For 17 crystals of three elements, the band gaps were calculated with G0W0@r2SCAN using VASP, and the results are collected in the table below. Note on method: the structures were relaxed with PBEsol ahead of, and independently of, the calculations reported here. The column for mean atomic mass follows from each formula alone and is independent of the calculations.

| crystal | mean atomic mass (u) | band gap (eV) |
|---|---|---|
| LiTaSe3 (R3c) | 85 | 1.1 |
| YIn3C3 (P6_3/mmc) | 67 | 1.0 |
| LaSO (Cmce) | 62 | 3.1 |
| Ca2MgSe3 (Immm) | 57 | 4.0 |
| Zn3SeS2 (P6_3mc) | 57 | 3.1 |
| ZrW2O8 (C2/m) | 53 | 4.8 |
| AlAgS2 (I-42d) | 50 | 3.2 |
| LiTaO3 (R3c) | 47 | 5.5 |
| AgHS (Pmc2_1) | 47 | 2.2 |
| ScNbO4 (Cmmm) | 34 | 3.6 |
| Ca2MgS3 (Immm) | 33 | 4.6 |
| HfSi5N8 (I-4) | 31 | 4.8 |
| Si3SnO8 (Cmmm) | 28 | 6.2 |
| Si5SnN8 (I-4) | 27 | 5.0 |
| ZrSi5N8 (I-4) | 25 | 4.7 |
| Si3GeO8 (Cmmm) | 24 | 7.0 |
| SiC2N4 (Pn-3m) | 15 | 6.4 |

As a rule, though not without exceptions, the crystals with a higher mean atomic mass are those with a smaller band gap. Ca2MgSe3 and AgHS illustrate an exception: the mean atomic mass of Ca2MgSe3 (57 u) is higher than that of AgHS (47 u), but the band gap of Ca2MgSe3 (4.0 eV) is larger than that of AgHS (2.2 eV). The band gap ranges from 1.0 eV for YIn3C3 up to 7.0 eV for Si3GeO8. Among the crystals that contain silicon, 6 in all, the mean band gap comes to 5.7 eV, whereas the other entries give a mean of 3.3 eV.